This page collects 11 crystals that contain germanium together with their elastic constant C12, elastic constant C13 and shear modulus, which we calculated with GFN1-xTB using tblite.

<table>
<tr><th>crystal</th><th>structure</th><th>C12 (GPa)</th><th>C13 (GPa)</th><th>shear modulus (GPa)</th></tr>
<tr><td>TaSi3Ge4</td><td>P-4m2</td><td>51</td><td>75.13</td><td>11.05</td></tr>
<tr><td>TaSi3Ge2C2</td><td>P3m1</td><td>66</td><td>100.85</td><td>27.31</td></tr>
<tr><td>Ge5PbC2</td><td>P3m1</td><td>46</td><td>20.21</td><td>15.31</td></tr>
<tr><td>Si14GeSn</td><td>P-4m2</td><td>41</td><td>61.72</td><td>41.60</td></tr>
<tr><td>Si3Ge5Sn2</td><td>R3m</td><td>48</td><td>42.22</td><td>30.20</td></tr>
<tr><td>Si3GeC4</td><td>P3m1</td><td>119</td><td>81.28</td><td>127.75</td></tr>
<tr><td>Ge11Pb</td><td>P3m1</td><td>50</td><td>42.34</td><td>25.10</td></tr>
<tr><td>Ge4Sn5Pb</td><td>R3m</td><td>41</td><td>40.79</td><td>17.32</td></tr>
<tr><td>Ge7Sn5</td><td>R3</td><td>54</td><td>43.85</td><td>23.28</td></tr>
<tr><td>GeSnC14</td><td>P-42m</td><td>249</td><td>251.80</td><td>227.47</td></tr>
<tr><td>Si6GeSn3</td><td>R3m</td><td>49</td><td>43.61</td><td>28.46</td></tr>
</table>

Of all the crystals in the table, GeSnC14 has the highest elastic constant C13 at 251.80 GPa, while Ge5PbC2 has the lowest at 20.21 GPa. Sorting the table by elastic constant C13 shows the elastic constant C12 mostly rising with it, so crystals with a higher elastic constant C13 usually have a higher elastic constant C12. Si14GeSn and Ge11Pb break the pattern: Si14GeSn has the higher elastic constant C13 of the two (61.72 GPa versus 42.34 GPa), and still its elastic constant C12 (41 GPa) is lower than that of Ge11Pb (50 GPa).